**Maximum zone-centre phonon frequency without LO shift and longitudinal speed of sound in a set of crystals of space group Cmmm**

For 15 crystals of space group Cmmm, the maximum zone-centre phonon frequency without LO shift and longitudinal speed of sound were calculated with PBEsol, using VASP, and are listed in the table.

| crystal | max. phonon at Γ, no LO shift (cm⁻¹) | longitudinal speed of sound (km/s) |
|---|---|---|
| TiSi3O8 | 896.74 | 10.89 |
| SiGeO4 | 871.51 | 9.59 |
| ScPO4 | 860.81 | 9.88 |
| HfSi2SnO8 | 850.62 | 8.00 |
| ZrSiO4 | 833.87 | 9.20 |
| ScTaO4 | 812.76 | 6.98 |
| BaSrHf2O6 | 800.66 | 6.13 |
| Si2SnPbO8 | 793.67 | 7.33 |
| RuGeO4 | 779.82 | 7.72 |
| Sc3AlN4 | 692.90 | 10.04 |
| NbAsO4 | 688.57 | 7.08 |
| AlMo | 364.36 | 6.66 |
| In3Ni2Cu | 246.39 | 4.51 |
| In3Ni2Ag | 235.62 | 4.32 |
| Nb3Cu | 231.64 | 5.25 |

As a rule, the longitudinal speed of sound is higher where the maximum zone-centre phonon frequency without LO shift is higher, though the trend is not strict. Compare HfSi2SnO8 with Sc3AlN4: the maximum zone-centre phonon frequency without LO shift is 850.62 cm⁻¹ for HfSi2SnO8 and 692.90 cm⁻¹ for Sc3AlN4, so HfSi2SnO8 has the higher maximum zone-centre phonon frequency without LO shift. Its longitudinal speed of sound, however, is lower, 8.00 km/s against 10.04 km/s. The crystals Sc3AlN4 and NbAsO4 have nearly the same maximum zone-centre phonon frequency without LO shift (692.90 cm⁻¹ and 688.57 cm⁻¹), but clearly different values of the longitudinal speed of sound: 10.04 km/s and 7.08 km/s. Not all of these crystals have necessarily been made. Calculations like these cannot tell, and some exist only on paper.